Table of shear modulus, density of states near the Fermi level, Poisson's ratio and transverse speed of sound for crystals that contain tungsten

This table covers 11 crystals that contain tungsten. For each one it gives the shear modulus, density of states near the Fermi level, Poisson's ratio and transverse speed of sound. We calculated these with PBEsol, using VASP 6.6.1.

| crystal | structure | shear modulus (GPa) | DOS within 0.2 eV of the Fermi level (states/eV per atom) | Poisson's ratio | transverse speed of sound (km/s) |
|---|---|---|---|---|---|
| NbW2CN2 | P-6m2 | 251.72 | 0.29 | 0.23 | 4.330 |
| ReWO6 | P4/mmm | 129.24 | 0.17 | 0.28 | 4.260 |
| TiTa2W2C5 | I4/mmm | 208.64 | 0.37 | 0.25 | 3.962 |
| FeW2B2 | Immm | 214.76 | 0.54 | 0.25 | 3.837 |
| HfTaWC3 | I4mm | 206.14 | 0.33 | 0.24 | 3.769 |
| CoNiW2 | Pmmm | 131.58 | 0.67 | 0.31 | 2.896 |
| W5Mo3 | R32 | 127.35 | 0.47 | 0.32 | 2.838 |
| Re2W3 | R-3m | 158.42 | 0.70 | 0.30 | 2.811 |
| GaW3C | Pm-3m | 114.45 | 0.53 | 0.32 | 2.757 |
| TaWN | P3m1 | 104.99 | 0.58 | 0.35 | 2.518 |
| TaNbW2 | P4/mmm | 84.26 | 0.65 | 0.35 | 2.284 |

Crystals with a higher transverse speed of sound mostly have a lower density of states near the Fermi level. This is a trend, not a strict rule. CoNiW2 and GaW3C go against this trend. The transverse speed of sound of CoNiW2 is higher (2.896 km/s against 2.757 km/s). But its density of states near the Fermi level is higher (0.67 states/eV per atom against 0.53 states/eV per atom). The 4 crystals that contain carbon have a mean density of states near the Fermi level of 0.38 states/eV per atom. For the rest, the mean is 0.54 states/eV per atom. W5Mo3 and Re2W3 have almost the same transverse speed of sound, 2.838 km/s and 2.811 km/s. But their density of states near the Fermi level is clearly different: 0.47 states/eV per atom for W5Mo3 and 0.70 states/eV per atom for Re2W3. In the table, the density of states near the Fermi level ranges from 0.17 states/eV per atom for ReWO6 to 0.70 states/eV per atom for Re2W3. So Re2W3 has the highest density of states near the Fermi level and ReWO6 the lowest density of states near the Fermi level.